## Results for films that contain tin: ionisation energy, mean nearest-neighbour distance, electron affinity and band gap

The table lists the ionisation energy, mean nearest-neighbour distance, electron affinity and band gap of 14 films that contain tin, calculated with PBEsol in the unnamed plane-wave code.

```
crystal            crystal structure    film  ionisation energy (eV)  mean nearest-neighbour distance (Å)  electron affinity (eV)  band gap (eV)
Ba2SnPbO6(100)                  I4/m  11.8 Å                   5.966                                 2.17                   5.682          0.284
Ag2SnSeS2(100)                Cmc2_1   6.1 Å                   5.710                                 2.42                   4.348          1.362
SrSnS3(010)                     Pnma   3.9 Å                   6.527                                 2.49                   3.969          2.558
SnPb4Se5(010)                   R-3m   8.6 Å                   4.544                                 2.83                   3.753          0.791
SnO2(0001)                    P3_221   8.4 Å                   7.425                                 1.96                   5.616          1.809
SnSeS(110)                      Imma   8.0 Å                   5.816                                 2.56                   5.143          0.673
SnPb2Se3(100)                   Immm   4.3 Å                   4.759                                 2.77                   3.386          1.373
CaSnO3(11-20)                    R-3  11.0 Å                   6.348                                 2.08                   4.018          2.330
Mg2SiSnN4(100)                   I-4   4.7 Å                   4.437                                 1.90                   3.559          0.879
Si3Ge2SnC2(11-20)               P3m1   7.2 Å                   4.769                                 2.08                   4.476          0.294
Ag2SnTe2Se(010)               Cmc2_1  13.4 Å                   4.809                                 2.64                   4.489          0.320
CdSnO3(11-20)                    R3c   5.5 Å                   6.392                                 2.05                   5.402          0.990
GeSn4Te5(100)                     I4  14.7 Å                   4.324                                 2.92                   3.886          0.438
Sr2SnO4(110)                    Cmce   5.2 Å                   4.510                                 2.12                   2.266          2.244
```

SnO2(0001) had the highest ionisation energy, at 7.425 eV, and GeSn4Te5(100) the lowest, at 4.324 eV. Crystals with a larger electron affinity mostly had a higher ionisation energy as well. SnSeS(110) and SrSnS3(010) went against this tendency. SnSeS(110) had the larger electron affinity (5.143 eV against 3.969 eV), yet its ionisation energy (5.816 eV) was lower than that of SrSnS3(010) (6.527 eV). Averaged over the 5 crystals that contain oxygen, the ionisation energy was 6.128 eV, against 5.077 eV for the rest.